r2SCAN calculations performed in VASP provide the minimum direct gap, mean nearest-neighbour distance, formation energy and effective hole mass of the 15 crystals of space group I4mm collected here.

| crystal | minimum direct gap (eV) | mean nearest-neighbour distance (Å) | formation energy (eV/atom) | hole mass (mₑ) |
|---|---|---|---|---|
| CaLaAlO4 | 3.897 | 2.06 | -3.5349 | 1.393 |
| BaCaTiO4 | 2.466 | 2.13 | -3.2713 | 1.341 |
| Sr3HfSnO7 | 4.151 | 2.17 | -3.1051 | 1.380 |
| Ca3HfGeO7 | 4.064 | 2.04 | -3.0524 | 1.341 |
| Ca3HfSnO7 | 4.298 | 2.12 | -3.0237 | 1.302 |
| LaAlPbO4 | 2.765 | 2.10 | -2.8660 | 0.644 |
| LaScZnO4 | 1.774 | 1.98 | -2.8518 | 0.718 |
| HfTiPb2O6 | 3.020 | 2.06 | -2.7087 | 0.531 |
| HfTiPb3O7 | 2.098 | 2.12 | -2.4069 | 0.677 |
| HfSnPb2O6 | 3.164 | 2.14 | -2.2400 | 0.684 |
| TiSnPb2O6 | 3.094 | 2.09 | -2.0845 | 0.650 |
| Ba2Ca2BiAsS | 0.804 | 2.99 | -1.5534 | 0.290 |
| Sc4GaIn2N7 | 0.727 | 2.19 | -1.2315 | 0.761 |
| Pb5Te2SeS2 | 0.806 | 2.94 | -0.5573 | 0.303 |
| Ge4SnTe2Se3 | 0.513 | 2.68 | -0.1263 | 0.126 |

With -0.1263 eV/atom, Ge4SnTe2Se3 has the highest formation energy of all entries, whereas the formation energy of CaLaAlO4, -3.5349 eV/atom, is the lowest. Effective hole mass and formation energy are negatively correlated in this set: crystals whose effective hole mass is larger mostly have a lower formation energy. This does not apply to every pair. Sc4GaIn2N7 has a larger effective hole mass than LaAlPbO4 (0.761 mₑ and 0.644 mₑ) and nevertheless a higher formation energy (-1.2315 eV/atom and -2.8660 eV/atom). Averaged over the 11 crystals that contain oxygen, the formation energy is -2.8314 eV/atom. For the remaining crystals the mean is -0.8671 eV/atom.